For 7 crystals that contain carbon we calculated density of states near the Fermi level and formation energy with PBEsol, using VASP, and collected the results in the table. The mean atomic mass is fixed by the chemical formula rather than computed.

```
crystal	DOS within 0.2 eV of the Fermi level (states/eV per atom)	formation energy (eV/atom)	mean atomic mass (u)
ScBC (P6_3/mmc)	0.122	-0.7137	22.59
ZrHfC2 (Pmmn)	0.145	-0.9811	73.43
InCuB2C2 (P-3m1)	0.184	0.3141	37.33
Ta3Nb3C2N (P3)	0.329	-0.7731	95.51
Pb9C (I-4)	0.572	0.4278	187.68
VWCN (I-4m2)	0.655	-0.4084	65.20
Au2C (P4_2/mnm)	0.742	1.3665	135.32
```

The formation energy and the density of states near the Fermi level tend to rise together: a higher formation energy usually comes with a higher density of states near the Fermi level. ScBC and ZrHfC2 go against this. The formation energy is -0.7137 eV/atom for ScBC and -0.9811 eV/atom for ZrHfC2, while the density of states near the Fermi level is 0.122 states/eV per atom for ScBC and 0.145 states/eV per atom for ZrHfC2, so ScBC has the lower density of states near the Fermi level despite its higher formation energy. Au2C tops the table in density of states near the Fermi level with 0.742 states/eV per atom, while ScBC comes last with 0.122 states/eV per atom.